## Computed electron affinity, ionisation energy and minimum direct gap of films that contain strontium

We calculated electron affinity, ionisation energy and minimum direct gap for 8 films that contain strontium. The method was PBE and the program was VASP. The results are collected in the table below. A different method, PBEsol, was used to relax the structures first.

| crystal | crystal structure | film | electron affinity (eV) | ionisation energy (eV) | minimum direct gap (eV) |
|---|---|---|---|---|---|
| SrZnNF(100) | P4/nmm | 3.7 Å | 2.1 | 2.99 | 0.88 |
| SrAl2Si2(11-20) | P-3m1 | 8.4 Å | 3.2 | 3.65 | 0.80 |
| SrMg2Bi2(11-20) | P-3m1 | 9.6 Å | 3.3 | 4.00 | 0.69 |
| SrCaO4(100) | I422 | 4.9 Å | 1.7 | 4.02 | 2.43 |
| Ba3Sr2S5(110) | – | 11 Å, Sr at the surface | 2.4 | 4.09 | 1.65 |
| SrSnS3(010) | Pnma | 7.7 Å | 4.4 | 5.47 | 1.11 |
| SrPbF4(110) | – | 8 Å, Pb at the surface | 1.7 | 6.12 | 5.16 |
| SrF2(110) | – | 8 Å, Sr at the surface | 1.0 | 6.56 | 5.58 |

The minimum direct gap is largest for SrF2(110) (5.58 eV) and smallest for SrMg2Bi2(11-20) (0.69 eV). The minimum direct gap and the ionisation energy tend to move together. A crystal with a larger minimum direct gap usually has a higher ionisation energy as well. Not every pair fits. Compare SrZnNF(100) (minimum direct gap 0.88 eV, ionisation energy 2.99 eV) with SrMg2Bi2(11-20) (minimum direct gap 0.69 eV, ionisation energy 4.00 eV). The minimum direct gap is larger for SrZnNF(100), and yet the ionisation energy is lower. SrCaO4(100) and SrSnS3(010) also go against the tendency. With 2.43 eV, the minimum direct gap of SrCaO4(100) is larger than the 1.11 eV of SrSnS3(010). Its ionisation energy, however, is lower, at 4.02 eV compared with 5.47 eV. It helps to look at a subset. Among the crystals, 3 contain fluorine. Their mean minimum direct gap is 3.87 eV, against 1.34 eV for the remaining ones.